# Survey of outward shift of the neighbours, maximum shift of a host atom and defect formation energy in point defects in crystals that contain titanium

This table brings together the outward shift of the neighbours, maximum shift of a host atom and defect formation energy of 16 point defects in crystals that contain titanium. The numbers come from calculations with MACE-MPA-0+D3(BJ) in MACE 0.3.16.

| crystal | crystal structure | defect | mean outward shift of neighbours (Å) | max. shift of a host atom (Å) | defect formation energy (eV) |
|---|---|---|---|---|---|
| TiSi3O8 | Cmmm | Ti-on-Si antisite (site 2 of 2), cell of 24 atoms | 0.11 | 0.2 | -0.42 |
| TiCdCu2S4 | I-42m | Cd-on-Cu antisite, cell of 32 atoms | 0.21 | 0.2 | -0.35 |
| MgTi2CdO6 | R3 | Ti-on-Mg antisite, cell of 40 atoms | -0.09 | 0.1 | -0.19 |
| ZrHf2TiO8 | C2/m | Zr-on-Hf antisite, cell of 36 atoms | 0.03 | 0.0 | 0.74 |
| TiPtSi | Pnma | Ti-on-Pt antisite, cell of 24 atoms | 0.00 | 0.1 | 1.13 |
| HfTiCl8 | P2 | Cl vacancy (site 3 of 4), cell of 29 atoms | 0.48 | 0.6 | 2.16 |
| Ti2Sn3Se4S6 | P3m1 | S vacancy (site 2 of 6), cell of 44 atoms | 0.38 | 0.4 | 2.24 |
| TiSnSeS3 | P3m1 | S vacancy (site 1 of 3), cell of 23 atoms | 0.28 | 0.3 | 2.40 |
| TiSnS4 | Imma | Sn-on-Ti antisite, cell of 36 atoms | 0.11 | 0.1 | 2.48 |
| ThZrTiO6 | Cm | Ti-on-Th antisite, cell of 36 atoms | -0.25 | 0.5 | 4.21 |
| KLaTi2O6 | Amm2 | O vacancy (site 2 of 3), cell of 39 atoms | 0.07 | 0.1 | 4.26 |
| TiO2 | C2/m | O vacancy (site 2 of 4), cell of 35 atoms | 0.13 | 0.3 | 5.03 |
| Ba2TiSnO6 | Amm2 | Ba vacancy, cell of 29 atoms | 0.07 | 0.1 | 8.93 |
| ZrTi2Pb3O9 | Cmm2 | Ti vacancy, cell of 29 atoms | 0.49 | 1.0 | 11.84 |
| Zr2HfTiO8 | I-4 | Zr vacancy (4-fold site), cell of 23 atoms | 0.45 | 1.3 | 14.58 |
| Hf3TiO8 | C222 | Hf vacancy (site 2 of 2), cell of 35 atoms | 0.13 | 0.2 | 15.93 |

Sorting the table by maximum shift of a host atom shows that the outward shift of the neighbours mostly increases along with it, in the sense that a larger maximum shift of a host atom tends to go with a larger outward shift of the neighbours. Compare the Ti-on-Th antisite in ThZrTiO6 with the Sn-on-Ti antisite in TiSnS4: the maximum shift of a host atom is larger for the Ti-on-Th antisite in ThZrTiO6 (0.5 Å against 0.1 Å), while the outward shift of the neighbours is smaller (-0.25 Å against 0.11 Å). The largest outward shift of the neighbours belongs to the Ti vacancy in ZrTi2Pb3O9 and the smallest outward shift of the neighbours to the Ti-on-Th antisite in ThZrTiO6, with 0.49 Å and -0.25 Å respectively. The defects are neutral, and their energies refer to atoms exchanged with the pure elements.